This update covers 7 crystals of space group I-42d, with the density, maximum zone-centre phonon frequency without LO shift and lattice parameter a of each calculated with r2SCAN in the unnamed plane-wave code.

```
crystal	density (g/cm³)	max. phonon at Γ, no LO shift (cm⁻¹)	a (Å)
ZnSnN2	6.534	661	4.7454
InCuSe2	5.683	211	5.8033
ZnSnAs2	5.482	236	5.8636
ZnSnP2	4.519	356	5.6504
CuSiP2	3.597	466	5.2598
ZnSiP2	3.411	487	5.3772
SiS2	2.283	546	5.5541
```

As a rough rule here, the higher the maximum zone-centre phonon frequency without LO shift, the smaller the lattice parameter a. A case that breaks the pattern is SiS2 next to CuSiP2. Its maximum zone-centre phonon frequency without LO shift is higher, 546 cm⁻¹ compared with 466 cm⁻¹, and still its lattice parameter a is larger, 5.5541 Å compared with 5.2598 Å. ZnSnN2 comes out on top for maximum zone-centre phonon frequency without LO shift with 661 cm⁻¹, while InCuSe2 sits at the bottom with 211 cm⁻¹. For ZnSnN2 661 cm⁻¹, ZnSnP2 356 cm⁻¹, ZnSnAs2 236 cm⁻¹, with one element swapped for the next one down the group, the maximum zone-centre phonon frequency without LO shift decreases step by step.